Computed maximum shift of a host atom and density of states near the Fermi level for point defects in crystals that contain tin

In the unnamed code, with r2SCAN, the maximum shift of a host atom and density of states near the Fermi level were calculated for 8 point defects in crystals that contain tin, and the table reports the results.

\begin{tabular}{lrrrr}
\hline
crystal & crystal structure & defect & max. shift of a host atom (Å) & DOS within 0.4 eV of the Fermi level (states/eV per atom) \\
\hline
Ge2Sn3 & R-3m & Ge-on-Sn antisite (next to 3 Ge and 1 Sn), cell of 30 atoms & 0.16 & 0.062 \\
Si3Ge3Sn2 & Pm & Si interstitial, cell of 33 atoms & 0.76 & 0.084 \\
Sn & diamond & Cu interstitial, cell of 33 atoms & 0.04 & 0.134 \\
Si5Ge3SnC3 & Cm & Ge vacancy (site 2 of 3), cell of 23 atoms & 2.16 & 0.160 \\
GeSn & Pmma & Ge vacancy, cell of 31 atoms & 0.62 & 0.271 \\
AlCu3Ag3Sn & Pm & Al vacancy, cell of 31 atoms & 0.17 & 0.282 \\
LiMg14Sn & Amm2 & Li-on-Mg antisite (site 7 of 7), cell of 32 atoms & 0.03 & 0.355 \\
SnTe2 & Fd-3m & Sn vacancy, cell of 23 atoms & 1.39 & 0.452 \\
\hline
\end{tabular}

Between the density of states near the Fermi level and the maximum shift of a host atom, no clear relation can be seen in these results. At 2.16 Å, the maximum shift of a host atom of the Ge vacancy in Si5Ge3SnC3 is the largest in the set. That of the Li-on-Mg antisite in LiMg14Sn, 0.03 Å, is the smallest.